### Table of effective electron mass, elastic constant C33, shear modulus and longitudinal speed of sound for crystals that contain selenium

For 15 crystals that contain selenium, the effective electron mass, elastic constant C33, shear modulus and longitudinal speed of sound given here come from PBEsol calculations run in VASP.

| crystal | structure | electron mass (mₑ) | C33 (GPa) | shear modulus (GPa) | longitudinal speed of sound (km/s) |
|---|---|---|---|---|---|
| MgHgSe2 | P-4m2 | 0.07 | 55.61 | 14.4 | 3.437 |
| Zn3CdSe3S | R3m | 0.10 | 110.53 | 24.9 | 4.318 |
| ZnIn2Se4 | I-4 | 0.10 | 50.22 | 18.9 | 3.300 |
| MgCd3Se3S | R3m | 0.10 | 83.65 | 15.7 | 3.895 |
| MgCd3Se2S2 | P3m1 | 0.11 | 85.26 | 15.8 | 4.048 |
| Al2CuAgSe4 | I-4 | 0.11 | 86.23 | 23.2 | 4.457 |
| NaPTeSe | R3m | 0.13 | 62.62 | 24.4 | 4.043 |
| Li2Cu2TeSe | P4mm | 0.24 | 72.29 | 20.7 | 3.676 |
| RbLiSe | P4/nmm | 0.25 | 35.49 | 14.4 | 3.419 |
| Be3HgSeS3 | P3m1 | 0.29 | 195.69 | 41.7 | 5.258 |
| RbAu3Se2 | P-3m1 | 0.30 | 14.59 | 7.3 | 1.758 |
| InTlSe2 | I4/mcm | 0.37 | 78.85 | 14.8 | 2.615 |
| LaYSe3 | P3m1 | 0.52 | 53.86 | 14.4 | 3.651 |
| CaSe3C | R-3c | 0.77 | 29.53 | 9.6 | 3.496 |
| GaBiSeO6 | P312 | 0.80 | 196.57 | 67.8 | 5.906 |

Among these crystals, the largest effective electron mass belongs to GaBiSeO6 and the smallest effective electron mass to MgHgSe2. The shear modulus and the effective electron mass show no clear relation in this table. For the 3 crystals that contain magnesium, the mean effective electron mass comes to 0.09 mₑ, while the other crystals give 0.33 mₑ.